**Worked example: band gap and effective hole mass of crystals of three elements**

This exercise uses 6 crystals of three elements. Their band gap and effective hole mass come from calculations with rVV10 in VASP 6.6.1.

| crystal | structure | band gap (eV) | hole mass (mₑ) |
|---|---|---|---|
| W3MoSe8 | Imm2 | 0.87 | 0.9 |
| Pb2SeS | Amm2 | 0.68 | 0.2 |
| WMoTe4 | C2/m | 0.75 | 1.4 |
| GaB2P3 | Imm2 | 0.59 | 0.3 |
| WMo3Te8 | Imm2 | 0.71 | 1.4 |
| CdGe2Cl6 | P-3m1 | 2.46 | 2.4 |

As a rule, the effective hole mass is larger in the crystals whose band gap is larger. The rule is not strict. Compare W3MoSe8 and WMo3Te8. The band gap is larger for W3MoSe8, 0.87 eV against 0.71 eV. Still, the effective hole mass of W3MoSe8 is smaller, 0.9 mₑ against 1.4 mₑ. The band gap ranges from 0.59 eV for GaB2P3 to 2.46 eV for CdGe2Cl6.